Table of electronic permittivity and volume per atom for 6 crystals that contain sulfur. The calculations were done in Quantum ESPRESSO with PBE. The mean atomic mass doesn't depend on the calculations at all. It follows from the formula.

| crystal | structure | electronic relative permittivity | volume per atom (Å³) | mean atomic mass (u) |
|---|---|---|---|---|
| Rb4SeS | P4/mmm | 3.26 | 42.2 | 75.48 |
| La2Se2S | P-6m2 | 5.91 | 35.2 | 93.56 |
| SiS2 | I-42d | 5.10 | 23.2 | 30.74 |
| Mg3Zn2CdS6 | P3m1 | 4.97 | 22.5 | 42.37 |
| MgZnS2 | P-4m2 | 4.92 | 21.6 | 38.45 |
| Li4SeS | P4/mmm | 4.12 | 16.7 | 23.13 |

In most cases the crystal with the larger volume per atom also has the higher mean atomic mass. Rb4SeS and La2Se2S don't fit this. The volume per atom of Rb4SeS is larger (42.2 Å³ vs. 35.2 Å³), but its mean atomic mass of 75.48 u is lower than the 93.56 u of La2Se2S. The 3 crystals that contain selenium have a mean volume per atom of 31.4 Å³. For the others the mean is 22.4 Å³. The volume per atom of Rb4SeS is largest in the table at 42.2 Å³, while that of Li4SeS is smallest at 16.7 Å³.